### Crystals that contain potassium: band gap and formation energy

For 13 crystals that contain potassium, the table gives band gap and formation energy. Everything in it was computed with r2SCAN in VASP.

| crystal | structure | band gap (eV) | formation energy (eV/atom) |
|---|---|---|---|
| KLaHf2O6 | Amm2 | 4.1 | −3.6492 |
| K2TiF6 | P-3m1 | 5.4 | −3.5429 |
| K2MgF4 | I4/mmm | 7.5 | −3.4253 |
| K3Ta2NbB2O12 | Amm2 | 2.9 | −2.8605 |
| K2NbVO6 | Fm-3m | 0.8 | −2.5846 |
| KSbO3 | R-3 | 3.5 | −1.8433 |
| CsKTl2O2 | P-1 | 1.6 | −1.1029 |
| KWN2F | P4/mmm | 0.0 | −0.9762 |
| K2P4S7 | C2/c | 1.7 | −0.5222 |
| K2AgAs | Cmcm | 1.5 | −0.5040 |
| KHgSb | P6_3mc | 0.0 | −0.3732 |
| KCd4As3 | R-3m | 0.0 | −0.3512 |
| KAu5 | P6/mmm | 0.0 | −0.2536 |

Broadly, the crystals with a higher formation energy are the ones with a smaller band gap, though there are exceptions. A case that breaks the pattern is K2P4S7. Its formation energy is higher than that of K2NbVO6 (−0.5222 eV/atom vs. −2.5846 eV/atom), and still its band gap is larger, 1.7 eV against 0.8 eV for K2NbVO6. Averaged over the 3 crystals that contain fluorine, the band gap is 4.3 eV, compared with 1.6 eV for the others.